### Computed band gaps across a set of crystals that contain selenium

This table reports the band gaps of 11 crystals that contain selenium, calculated with LDA using GPAW with local orbitals. All crystal structures were relaxed beforehand with PBE+D3(BJ). No calculation is involved in the mean atomic mass, which follows from the composition given by the formula.

| crystal | mean atomic mass (u) | band gap (eV) |
|---|---|---|
| TiReSe4 (P-6m2) | 91.7 | 0.000 |
| MoSeS (P-6m2) | 69.0 | 0.647 |
| In2SeS (P-6m2) | 85.2 | 0.287 |
| Mg2SiSe6S (R3) | 58.3 | 0.811 |
| PtSeS (P3m1) | 102.0 | 0.000 |
| W2Se3S (P3m1) | 106.1 | 0.758 |
| VSeS (P-6m2) | 54.0 | 0.000 |
| PtTeSe (P3m1) | 133.9 | 0.000 |
| Mo2Se3S (P3m1) | 76.8 | 0.612 |
| WMoSe4 (P-6m2) | 99.3 | 0.750 |
| ReSeS (P6_3mc) | 99.1 | 0.000 |

Here the band gap and the mean atomic mass appear to be largely unrelated. On average, crystals that contain molybdenum (3 of them) show a band gap of 0.670 eV, and the others one of 0.232 eV. With LDA, calculated band gaps are usually smaller than the measured values.